# Formation energy, density and volume per atom for a set of crystals that contain sulfur

For 9 crystals that contain sulfur, the table shows the formation energy, density and volume per atom. These were obtained from PBEsol calculations in VASP 6.6.1. The mean atomic mass depends only on the formula, not on the calculations.

| crystal | structure | formation energy (eV/atom) | density (g/cm³) | volume per atom (Å³) | mean atomic mass (u) |
|---|---|---|---|---|---|
| Mg3Zn2S5 | I4/mmm | −1.1012 | 3.607 | 16.757 | 36.40 |
| LiSbS2 | I4_1/amd | −0.7215 | 4.078 | 19.628 | 48.21 |
| In3SbS4 | I-42m | −0.1548 | 4.223 | 29.216 | 74.31 |
| RbLaSn2S6 | P4/mmm | −0.9033 | 4.418 | 24.587 | 65.42 |
| AlIn3S4 | I-42m | −0.6100 | 4.470 | 23.201 | 62.46 |
| Ge3SnS4 | Cmmm | −0.3036 | 4.794 | 20.125 | 58.10 |
| Zn4PbS5 | I4/mmm | −0.4309 | 5.780 | 18.070 | 62.90 |
| SbAsTe2S | R3m | 0.0336 | 6.152 | 26.123 | 96.79 |
| ZnHg4Se3S2 | Imm2 | −0.2886 | 7.444 | 26.071 | 116.88 |

Crystals with a higher density mostly have a higher mean atomic mass as well. There are exceptions. The tendency fails for Ge3SnS4 and In3SbS4. Of the two, Ge3SnS4 has the higher density, with 4.794 g/cm³ against 4.223 g/cm³. But the mean atomic mass of Ge3SnS4 is lower: 58.10 u against 74.31 u.

The atoms of In3SbS4 occupy more space than those of Ge3SnS4, at 29.216 Å³ against 20.125 Å³ per atom. This outweighs their greater mass. So In3SbS4 is the less dense crystal. The density ranges from 3.607 g/cm³ for Mg3Zn2S5 to 7.444 g/cm³ for ZnHg4Se3S2.